For 8 crystals that contain zinc we tabulate the minimum direct gaps. These are computed results, obtained with PBE+D3 using GPAW 26.7.0. Before these calculations, the structures were relaxed using PBEsol, which is not the method used for the values here. Bear in mind that the mean atomic mass is a property of the formula alone and not an output of the calculations.

```
crystal           minimum direct gap (eV)  mean atomic mass (u)
Zn2TeSe (P3m1)                      0.577                  84.3
ZnCdTe2 (R3m)                       0.840                 108.2
ZnSnP2 (I-42d)                      0.885                  61.5
ZnSe2 (Pa-3)                        0.894                  74.4
Mg2ZnCdO4 (P3m1)                    0.947                  36.3
Zn4SeS3 (Pm)                        1.882                  54.6
ZnCl2 (I-42d)                       4.158                  45.4
CaZnC2O6 (R-3)                      5.004                  22.5
```

As a general trend, a crystal with a larger minimum direct gap tends to have a lower mean atomic mass. The trend does not hold for ZnCdTe2 and Zn2TeSe. Although the minimum direct gap of ZnCdTe2 is larger (0.840 eV against 0.577 eV), its mean atomic mass of 108.2 u is higher than the 84.3 u of Zn2TeSe. The minimum direct gap ranges from 0.577 eV for Zn2TeSe up to 5.004 eV for CaZnC2O6.